For 9 crystals of three elements, density, volume per atom and elastic constant C44 were calculated with BEEF-vdW, using VASP. The results are collected below.

| crystal | density (g/cm³) | volume per atom (Å³) | C44 (GPa) |
|---|---|---|---|
| Hf3CdN4 (Pm-3m) | 12.03 | 12.1 | 122 |
| InFeCo2 (Heusler) | 8.86 | 13.5 | 88 |
| Fe2CoGe (F-43m) | 8.60 | 11.7 | 123 |
| YGaO3 (cubic perovskite) | 6.04 | 11.4 | 95 |
| Y3InO (Pm-3m) | 5.97 | 22.1 | 48 |
| Y3GaO (Pm-3m) | 5.58 | 21.0 | 44 |
| Sr2SiO4 (I4/mmm) | 5.08 | 12.5 | 72 |
| Y3AlO (Pm-3m) | 4.84 | 21.3 | 50 |
| Y3ScO (Pm-3m) | 4.68 | 23.2 | 48 |

The highest elastic constant C44 belongs to Fe2CoGe with 123 GPa, the lowest elastic constant C44 to Y3GaO with 44 GPa. Crystals with larger volumes per atom mostly have lower elastic constants C44. Y3InO and Y3GaO go against this. Y3InO has the larger volume per atom (22.1 Å³ against 21.0 Å³), yet its elastic constant C44, 48 GPa, is higher than that of Y3GaO, 44 GPa. Splitting the table by whether the crystals contain oxygen gives a mean elastic constant C44 of 60 GPa for those 6 and 111 GPa for the others. The values Y3AlO 50 GPa, Y3GaO 44 GPa, Y3InO 48 GPa show that the elastic constant C44 is not monotonic down the group.